**Computed band gap, formation energy and volume per atom for a set of crystals of space group Amm2**

For 9 crystals of space group Amm2, the band gap, formation energy and volume per atom were calculated with WC, using SIESTA 5.4.2. The results are given in the table below. The mean atomic mass is taken from the formula of each crystal and was not calculated.

| crystal | band gap (eV) | formation energy (eV/atom) | volume per atom (Å³) | mean atomic mass (u) |
|---|---|---|---|---|
| Ca4InAuN2 | 0.00 | −0.9578 | 20.29 | 63 |
| Li2Ta2P3Cl3 | 0.00 | −0.7558 | 17.94 | 58 |
| In3Ag2Au | 0.00 | −0.0151 | 20.19 | 126 |
| Ta3VSe10 | 0.23 | −0.2617 | 31.94 | 99 |
| Ta3VS10 | 0.32 | −0.6270 | 27.16 | 65 |
| Ta3VO10 | 1.93 | −2.7225 | 16.21 | 54 |
| BaCaTi2O6 | 1.99 | −3.3279 | 12.38 | 37 |
| BaSrZn2O4 | 2.21 | −2.2531 | 14.49 | 52 |
| Ba2HfTiO6 | 2.67 | −3.4973 | 13.67 | 60 |

In most cases, a larger volume per atom goes together with a higher formation energy. Compare Ta3VS10 and In3Ag2Au: the volume per atom is larger for Ta3VS10 (27.16 Å³ as opposed to 20.19 Å³), yet the formation energy of Ta3VS10 is lower, at −0.6270 eV/atom against −0.0151 eV/atom. The series Ta3VO10 16.21 Å³, Ta3VS10 27.16 Å³, Ta3VSe10 31.94 Å³ replaces one element by the next one down its group. The volume per atom increases at every step.